**Crystals of two elements compared by volume per atom and density**

Calculations with PBE in VASP provided the volume per atom and density of 9 crystals of two elements, which are summarized in the table below. The mean atomic mass requires no calculation of the crystal. It is obtained from the formula alone.

```
crystal,volume per atom (Å³),density (g/cm³),mean atomic mass (u)
BeH2 (R-3m),11.4,0.54,3.7
Sr4La (Im-3m),60.3,2.69,97.9
Si5C (P4/mmm),12.7,3.33,25.4
LiSb3 (ReO3 type),31.4,4.92,93.1
SnO (WC type),18.8,5.94,67.4
BaNb (WC type),27.9,6.84,115.1
Ni2N (P6_3/mmc),9.5,7.69,43.8
CuMo7 (P-6m2),15.6,9.79,91.9
Tl3W (Cu3Au type),23.5,14.09,199.2
```

There is a general tendency for the mean atomic mass to be higher in crystals whose volume per atom is larger. Against this trend, Sr4La has a larger volume per atom than Tl3W (60.3 Å³ versus 23.5 Å³), and still the mean atomic mass of Sr4La is lower: 97.9 u against 199.2 u. The volume per atom ranges from 9.5 Å³ for Ni2N to 60.3 Å³ for Sr4La.